### Crystals of space group P-4m2 that contain germanium: elastic constant C33 and formation energy

For 12 crystals of space group P-4m2 that contain germanium, we calculated the elastic constant C33 and formation energy with SevenNet-l3i5, using SevenNet 0.13.0, and collect the results here. Some of these crystals exist only on paper, and calculations like these cannot tell which ones can be made.

```
crystal,C33 (GPa),formation energy (eV/atom)
NiIrRu2Ge2,373.36,-0.150
Co2NiIrGe2,311.20,-0.124
NiPt2IrGe2,276.61,-0.315
NiPd2SiGe2,160.62,-0.323
Si14GeSn,128.27,0.049
SiGe3,108.59,0.002
GeSn2C,103.78,0.585
SiGe2Pb,87.17,0.162
SiGe2Sn,85.49,0.031
SiGeSn2,80.46,0.069
Ge3Sn,76.68,0.014
GePb2C,66.05,0.961
```

In this set, the formation energy is highest for GePb2C (0.961 eV/atom) and lowest for NiPd2SiGe2 (-0.323 eV/atom). Crystals with a higher formation energy tend to have a lower elastic constant C33. Despite a formation energy of 0.585 eV/atom, higher than the 0.014 eV/atom of Ge3Sn, GeSn2C has an elastic constant C33 of 103.78 GPa, which is higher than the 76.68 GPa of Ge3Sn. Averaged over the 4 entries that contain nickel, the formation energy is -0.228 eV/atom. For the rest it is 0.234 eV/atom.